# Worked example: net spin moment per atom and volume per atom of crystals of space group Fm-3m that contain carbon

Consider the 10 crystals of space group Fm-3m that contain carbon in the table below, whose net spin moment per atom and volume per atom have been obtained from PBE calculations run in VASP 6.6.1.

| crystal | net moment per atom (μB) | volume per atom (Å³) |
|---|---|---|
| La6Mg15Mn8C | 0.00 | 23.07 |
| V12In3Co8C6 | 0.00 | 11.15 |
| Cr21Mo2C6 | 0.00 | 10.34 |
| Nb3Ni20C6 | 0.00 | 10.01 |
| Mn20Mo3C6 | 0.53 | 9.98 |
| Fe21W2C6 | 1.19 | 9.89 |
| Mn21Ge2C6 | 0.69 | 9.88 |
| Zr2Co21C6 | 0.62 | 9.85 |
| Ti3Co20C6 | 0.48 | 9.60 |
| Co21Mo2C6 | 0.59 | 9.54 |

There is a general tendency for the net spin moment per atom to be smaller in crystals whose volume per atom is larger, even if not every pair follows it. Fe21W2C6 and Ti3Co20C6 go against this tendency. Fe21W2C6 has the larger volume per atom (9.89 Å³ against 9.60 Å³), yet its net spin moment per atom is larger: 1.19 μB against 0.48 μB.